Net spin moments per atom for a set of crystals of two elements

Using VASP 6.6.1 with HSE06, the net spin moments per atom were calculated for 7 crystals of two elements, and the table below gives the values. All calculations start from structures relaxed earlier with rev-vdW-DF2. The mean atomic mass in the table is not a result of the calculations but follows from the formula.

| crystal | structure | mean atomic mass (u) | net moment per atom (μB) |
|---|---|---|---|
| NiO | rock salt | 37.3 | 1.00 |
| CrS2 | CdI2 type | 38.7 | 0.72 |
| FeSe | Cmme | 67.4 | 0.00 |
| FeTe | Cmme | 91.7 | 0.00 |
| FeTe | NiAs type | 91.7 | 1.36 |
| FeI2 | CdI2 type | 103.2 | 1.33 |
| NiI2 | CdI2 type | 104.2 | 0.67 |

Within this set, the net spin moment per atom and the mean atomic mass do not follow each other in any clear way.